Calculated quasiparticle mass enhancement, maximum lasting d-shell moment and maximum instantaneous d-shell moment of crystals that contain carbon

Below are calculated values for 10 crystals that contain carbon. The table gives the quasiparticle mass enhancement, maximum lasting d-shell moment and maximum instantaneous d-shell moment, computed with PBEsol+DMFT in w2dynamics. All structures come from an earlier relaxation with r2SCAN. DMFT describes the paramagnet at 600 K.

| crystal | structure | mass enhancement | max. lasting moment of a d shell (μB) | max. instantaneous moment of a d shell (μB) |
|---|---|---|---|---|
| TiTa2AlC2 | P6_3/mmc | 1.02 | 0.0 | 1.52 |
| V4C3O | R-3m | 1.32 | 0.3 | 1.80 |
| ZrMo3CN3 | P3m1 | 1.09 | 0.1 | 1.71 |
| Mo2C | P-31m | 1.11 | 0.1 | 1.75 |
| Hf5NbC3 | P31m | 1.02 | 0.1 | 1.70 |
| Ti2Ta2CN | P3m1 | 1.14 | 0.2 | 1.56 |
| TiTaAlC | P6_3mc | 1.06 | 0.1 | 1.55 |
| TiTa3C4 | Pmmm | 1.02 | 0.0 | 1.51 |
| Ta4NbC4 | I4/m | 1.04 | 0.1 | 1.68 |
| HfV2SiC4 | P3m1 | 1.23 | 0.3 | 1.73 |

As a tendency, the maximum instantaneous d-shell moment is larger in crystals whose quasiparticle mass enhancement is larger. An exception to the trend: TiTaAlC has a larger quasiparticle mass enhancement than Hf5NbC3 (1.06 against 1.02), but a smaller maximum instantaneous d-shell moment (1.55 μB against 1.70 μB). The maximum instantaneous d-shell moment is largest for V4C3O (1.80 μB) and smallest for TiTa3C4 (1.51 μB).

Not every crystal here is known to exist. Some are only hypothetical, and the calculations cannot tell which can be made.